We consider 9 crystals of space group R-3m. Their volume per atom and density, given in the table, are results of PBE calculations carried out in VASP. The mean atomic mass in the table is not a result of the calculations. It follows directly from the chemical formula.

```
crystal	mean atomic mass (u)	volume per atom (Å³)	density (g/cm³)
HfNbSi2	82	18.084	7.52
Li4InAgSn2	61	18.630	5.44
Fe3Co2	57	11.457	8.27
ScAl4Ga3N8	30	9.335	5.27
TiNb3N4	48	10.495	7.57
InCd	114	25.309	7.45
ZrNbSi2	60	18.236	5.47
ScCuF4	31	12.277	4.16
Gd2Zn17	75	16.272	7.66
```

In most cases, the crystals whose volume per atom is larger are also those whose mean atomic mass is higher. One exception is Li4InAgSn2. Its volume per atom of 18.630 Å³ exceeds the 18.084 Å³ of HfNbSi2, while its mean atomic mass, at 61 u, is lower than that of HfNbSi2, at 82 u. The tendency also fails for ZrNbSi2 compared with Gd2Zn17. The volume per atom of ZrNbSi2 is larger, 18.236 Å³ as opposed to 16.272 Å³, yet ZrNbSi2 has the lower mean atomic mass, 60 u as against 75 u.